Values of shear modulus and formation energy were calculated for 7 crystals of space group Pmmm using PBEsol in VASP 6.6.1 and are tabulated here.

| crystal | shear modulus (GPa) | formation energy (eV/atom) |
|---|---|---|
| MgZnCdSnO4 | 54 | -1.37 |
| Al4NiIr2Ru | 123 | -0.84 |
| MgScB4 | 166 | -0.52 |
| Pb4Te3Se | 28 | -0.40 |
| ZnAgPt2 | 50 | -0.24 |
| MgAl3B8 | 107 | -0.13 |
| Ta2AlCu | 72 | -0.06 |

The largest and smallest values of formation energy are found for Ta2AlCu (-0.06 eV/atom) and MgZnCdSnO4 (-1.37 eV/atom) respectively. Sorting by formation energy does not produce any recognizable order in the shear modulus.